## Results for sulfur-doped crystals: maximum atomic spin moment and distance to the site's neighbours

Here I collect 13 sulfur-doped crystals together with their maximum atomic spin moment and distance to the site's neighbours. All values come from my own PBEsol calculations in VASP.

| crystal | crystal structure | defect | max. spin moment of an atom (μB) | mean distance to neighbours (Å) |
|---|---|---|---|---|
| MgCr5Se8 | F-43m | S-doped, cell of 28 atoms | 3.51 | 2.4063 |
| Cs2ReCl6 | Fm-3m | S-doped, cell of 36 atoms | 2.28 | 2.1665 |
| Na2HCl | R-3m | S-doped, −0.8% biaxial strain in the (0001) plane, cell of 28 atoms | 0.42 | 2.7590 |
| KBe2BO3F2 | R32 | S-doped, cell of 36 atoms | 0.50 | 2.0751 |
| LiBrO4 | – | S-doped, sheet, cell of 24 atoms | 0.20 | 1.4805 |
| Cs2YAgCl6 | Fm-3m | S-doped, cell of 30 atoms | 0.38 | 2.5230 |
| Li2AlFeO4 | Pmn2_1 | S-doped, cell of 32 atoms | 3.91 | 2.2431 |
| Si3N4 | P6_3/m | S-doped, cell of 28 atoms | 0.09 | 2.1422 |
| LaBr3 | P6_3/m | S-doped, cell of 24 atoms | 0.42 | 2.9333 |
| NaCl | Immm | S-doped, +0.75% biaxial strain in the (110) plane, cell of 32 atoms | 0.48 | 2.8551 |
| FeAs2 | Pnnm | S-doped, cell of 24 atoms | 0.41 | 2.3046 |
| Cs2BrCl | P4/mmm | S-doped, cell of 32 atoms | 0.48 | 3.6328 |
| KCl | CsCl type | S-doped, cell of 32 atoms | 0.46 | 3.2608 |

I find the largest maximum atomic spin moment for S-doped Li2AlFeO4, at 3.91 μB, and the smallest for S-doped Si3N4, at 0.09 μB. Here maximum atomic spin moment and distance to the site's neighbours do not follow each other in any obvious way.